Density, mean nearest-neighbour distance and formation energy of crystals of space group Cm

For 14 crystals of space group Cm, density, mean nearest-neighbour distance and formation energy were calculated with PET-MAD-S 1.6, using UPET 0.3.1. Unlike the other columns, mean atomic mass needs no calculation beyond the formula. These calculations do not show whether all of these crystals can be made. Some exist only on paper.

| crystal | density (g/cm³) | mean atomic mass (u) | mean nearest-neighbour distance (Å) | formation energy (eV/atom) |
|---|---|---|---|---|
| Si2Ge3Pb5 | 6.955 | 131 | 2.63 | 0.28 |
| Cd6Te5Se | 5.645 | 116 | 2.77 | −0.61 |
| InAg3 | 9.694 | 110 | 2.88 | 0.01 |
| Hf2Ta4WC7 | 14.143 | 96 | 2.22 | −0.74 |
| AlGa4Sb4N | 5.433 | 81 | 2.39 | −0.10 |
| Ga4In4As3P5 | 4.864 | 70 | 2.44 | −0.40 |
| Ga3AlAs4 | 4.864 | 67 | 2.45 | −0.47 |
| SiGe3 | 4.612 | 61 | 2.41 | 0.00 |
| Ge2Sb2S5 | 4.046 | 61 | 2.46 | −0.22 |
| Al12SbAs8P3 | 3.453 | 47 | 2.43 | −0.60 |
| HfSi3Ge2N8 | 6.381 | 37 | 1.87 | −0.74 |
| Al3GaPN3 | 3.668 | 28 | 1.96 | −0.98 |
| Al2GaN3 | 4.269 | 28 | 1.90 | −1.32 |
| Si3C2 | 3.030 | 22 | 1.83 | 0.05 |

The highest density belongs to Hf2Ta4WC7 (14.143 g/cm³), the lowest to Si3C2 (3.030 g/cm³). The mean atomic mass and the density tend to rise together: a higher mean atomic mass mostly comes with a higher density. The trend fails for Ga4In4As3P5 against HfSi3Ge2N8. Mean atomic mass: 70 u and 37 u. Density: 4.864 g/cm³ and 6.381 g/cm³. So Ga4In4As3P5 has the higher mean atomic mass, yet its density is lower. Ga4In4As3P5 is less dense than HfSi3Ge2N8 because its atoms take up more room (23.848 Å³ against 9.667 Å³ per atom). This more than offsets their greater mass. The tendency also fails for Al12SbAs8P3 and Al2GaN3. With 47 u against 28 u, Al12SbAs8P3 has the higher mean atomic mass, while its density is lower: 3.453 g/cm³ against 4.269 g/cm³. The less dense crystal is Al12SbAs8P3, despite its heavier atoms. Its volume per atom of 22.800 Å³, against 10.741 Å³ for Al2GaN3, outweighs the extra mass.